Crystals that contain zirconium: calculated density, mean nearest-neighbour distance and band gap

This table lists 10 crystals that contain zirconium together with their density, mean nearest-neighbour distance and band gap, each computed with PBE as implemented in VASP.

| crystal | density (g/cm³) | mean nearest-neighbour distance (Å) | band gap (eV) |
|---|---|---|---|
| ZrSiO4 (P-6m2) | 2.138 | 1.71 | 4.849 |
| SrCaZr2O6 (Fm-3m) | 4.698 | 2.25 | 3.301 |
| ZrTiSi3Ge (C2) | 5.136 | 2.63 | 0.000 |
| Zr2TiWSi8 (C222) | 5.814 | 2.58 | 0.000 |
| ZrSnO4 (Pnc2) | 6.035 | 2.05 | 2.885 |
| Sr2ZrHfO6 (Pmna) | 6.392 | 2.18 | 3.661 |
| ZrHf2SiO8 (I-4m2) | 6.824 | 1.85 | 4.140 |
| ZrHfTi2Si2Ge2 (Pm) | 6.987 | 2.59 | 0.000 |
| ZrMnInAu (P4mm) | 9.897 | 2.89 | 0.000 |
| ZrHf5C5N (Cm) | 11.711 | 2.30 | 0.000 |

Among the 5 crystals that contain oxygen, the mean band gap is 3.767 eV. The remaining crystals have a mean of 0.000 eV. A larger mean nearest-neighbour distance is, for the most part, accompanied by a smaller band gap. SrCaZr2O6 and ZrSnO4 run counter to this tendency. The mean nearest-neighbour distance of SrCaZr2O6 (2.25 Å) exceeds that of ZrSnO4 (2.05 Å), whereas the band gap of SrCaZr2O6 (3.301 eV) is larger than that of ZrSnO4 (2.885 eV).